Poisson's ratio and mean nearest-neighbour distance for a set of crystals that contain silver

For 9 crystals that contain silver, we calculated the Poisson's ratio and mean nearest-neighbour distance with r2SCAN, using VASP 6.6.1. The results are collected in the table below.

```
crystal            Poisson's ratio  mean nearest-neighbour distance (Å)
LaAg2 (P6/mmm)               0.372                               2.9586
AlCdAgHgTe4 (I-4)            0.340                               2.7086
AgSbS2 (R3m)                 0.421                               2.5663
InAgS2 (I-42d)               0.384                               2.5000
Ga2CuAgSe4 (I-4)             0.334                               2.4512
GaInAg2S4 (I-42m)            0.370                               2.3826
HfBeAg2S4 (I-42m)            0.401                               2.2765
AgBiO2 (R-3m)                0.410                               2.1408
Ga2CuAgO4 (P-6m2)            0.347                               1.9552
```

In this table, the Poisson's ratio and the mean nearest-neighbour distance show no clear relation. The largest mean nearest-neighbour distance belongs to LaAg2, at 2.9586 Å. The smallest belongs to Ga2CuAgO4, at 1.9552 Å.